Table of densities of states near the Fermi level for crystals of space group I4mm

Please find below the densities of states near the Fermi level of 12 crystals of space group I4mm, which I calculated with rSCAN in VASP 6.6.1. For the structures themselves, I relied on an earlier relaxation with r2SCAN. Unlike the other columns, the mean atomic mass is taken from the formula rather than from the calculations.

```
crystal     mean atomic mass (u)  DOS within 0.2 eV of the Fermi level (states/eV per atom)
SrVInO4                     45.3                                                       0.24
LaRhSi3                     65.2                                                       0.34
LaRhGe3                     91.9                                                       0.31
SrMnInO4                    45.9                                                       0.20
MoSiC                       45.3                                                       0.60
SrPtGe3                    100.1                                                       0.32
LaGa3Rh                     90.2                                                       0.57
SrCrInO4                    45.5                                                       0.11
VWO5                        45.0                                                       0.32
CdSn4Te3S2                 103.4                                                       0.15
NbWO5                       51.0                                                       0.27
LaRhSn3                    119.6                                                       0.34
```

In this table, the density of states near the Fermi level and the mean atomic mass do not appear to be related in any clear way. The density of states near the Fermi level ranges from 0.11 states/eV per atom for SrCrInO4 to 0.60 states/eV per atom for MoSiC. Averaged over the 3 crystals that contain indium, the density of states near the Fermi level is 0.18 states/eV per atom. For the remaining crystals it is 0.36 states/eV per atom.